Listed below are 6 crystals of space group Pnma that contain bromine with their lattice parameter b, electronic permittivity and lattice parameter a, each worked out in the unnamed plane-wave code with PBEsol.

```
crystal   b (Å)  electronic relative permittivity  a (Å)
BaBr2    4.9022                             3.853   8.15
PbBr2    4.6789                             6.283   7.95
CsPbBr3  4.5472                             4.086   9.69
RbPbBr3  4.5254                             4.140   9.42
CsSnBr3  4.4722                             4.308   9.62
BiBrO    3.8674                             6.742   7.32
```

Looking down the electronic permittivity column, the largest value belongs to BiBrO (6.742) and the smallest to BaBr2 (3.853). On the whole, crystals with a higher electronic permittivity have a smaller lattice parameter b, though not every pair follows this. PbBr2 goes against this: its electronic permittivity is higher than that of RbPbBr3 (6.283 against 4.140), yet its lattice parameter b is larger (4.6789 Å against 4.5254 Å).